# Calculated volume per atom and minimum direct gap of crystals that contain calcium

The table lists the volume per atom and minimum direct gap of 8 crystals that contain calcium, calculated with revPBE in Quantum ESPRESSO.

```
crystal           structure  volume per atom (Å³)  minimum direct gap (eV)
CaO               rock salt                 14.39                     4.13
CaHfO3     cubic perovskite                 14.02                     4.10
CaMgS2                 R-3m                 20.98                     3.53
CaS               rock salt                 23.93                     3.31
CaSe              rock salt                 27.24                     3.09
CaTe              rock salt                 33.71                     2.72
Ca2TaAlO6            P4/mmm                 11.96                     2.45
CaSnO3     cubic perovskite                 13.62                     2.10
```

The table shows no clear relation between volume per atom and minimum direct gap. The mean volume per atom is 13.50 Å³ among the 4 crystals that contain oxygen and 26.46 Å³ among the rest.

With revPBE, calculated volumes are usually a little too large. The densities are correspondingly a little too low.